Minimum direct gap and electron affinity in a set of films with (11-20) faces that contain arsenic

We consider 11 films with (11-20) faces that contain arsenic. Their minimum direct gap and electron affinity were calculated with the unnamed plane-wave code at the r2SCAN level and are listed below. The crystal structures had been relaxed with PBE before these calculations.

\begin{tabular}{lrrrr}
\hline
crystal & crystal structure & film & minimum direct gap (eV) & electron affinity (eV) \\
\hline
GaInAs2(11-20) & R3m & 4.2 Å & 2.0 & 3.605 \\
Ga5AsP4(11-20) & R3m & 3.9 Å & 2.3 & 3.648 \\
In5As4N(11-20) & R3m & 4.2 Å & 1.7 & 3.794 \\
Ga2SbAs(11-20) & R3m & 4.2 Å & 1.8 & 3.812 \\
AlGa2In2As5(11-20) & R3m & 8.4 Å & 1.4 & 3.887 \\
GaInAsN(11-20) & R3m & 3.7 Å & 1.8 & 3.904 \\
In4SbAs3(11-20) & P3m1 & 11.1 Å & 0.9 & 4.184 \\
Ga2AsN(11-20) & R3m & 7.3 Å & 0.8 & 4.445 \\
AlBAs2(11-20) & R3m & 13.0 Å & 1.1 & 4.493 \\
Al2AsP(11-20) & R3m & 9.9 Å & 1.5 & 4.556 \\
Al2Ga2SbAs3(11-20) & R3m & 6.2 Å & 0.6 & 4.798 \\
\hline
\end{tabular}

A tendency can be seen in the table: a larger electron affinity mostly comes with a smaller minimum direct gap. Al2AsP(11-20) and In4SbAs3(11-20) form an exception: with electron affinity values of 4.556 eV and 4.184 eV, the minimum direct gap of Al2AsP(11-20) (1.5 eV) is larger than that of In4SbAs3(11-20) (0.9 eV). The largest electron affinity is found for Al2Ga2SbAs3(11-20) and the smallest for GaInAs2(11-20).